This table holds calculated band gaps for 12 crystals that contain silver. The method was HSE03, and the program VASP. The structures used were those relaxed previously with PBEsol, a separate method. The mean atomic mass requires no calculation of the kind described here. It is fixed by the formula.

```
crystal     structure  band gap (eV)  mean atomic mass (u)
RbTiAgO3         C2/c           3.09                  48.2
AlAgS2          I-42d           2.88                  49.7
Ag2O            Pn-3m           0.99                  77.2
Al2CuAgS4         I-4           2.82                  44.2
NbAg3S4         P-43m           2.37                  68.1
TaAgO3           R-3c           2.92                  67.4
CrAgTe2         P-3m1           0.00                 103.8
Ag12W            Im-3           0.00                 113.7
ScAgO2       P6_3/mmc           3.40                  46.2
GaAgO2       P6_3/mmc           1.86                  52.4
Rb2InAgBr6      Fm-3m           0.95                  87.3
Ag6TeO6           R-3           0.96                  67.0
```

The 3 crystals that contain sulfur have a mean band gap of 2.69 eV. The others have a mean of 1.57 eV. As a tendency, the crystals whose band gap is larger show a lower mean atomic mass. Against the tendency, RbTiAgO3 shows a larger band gap than Al2CuAgS4 (3.09 eV against 2.82 eV) together with a higher mean atomic mass (48.2 u against 44.2 u).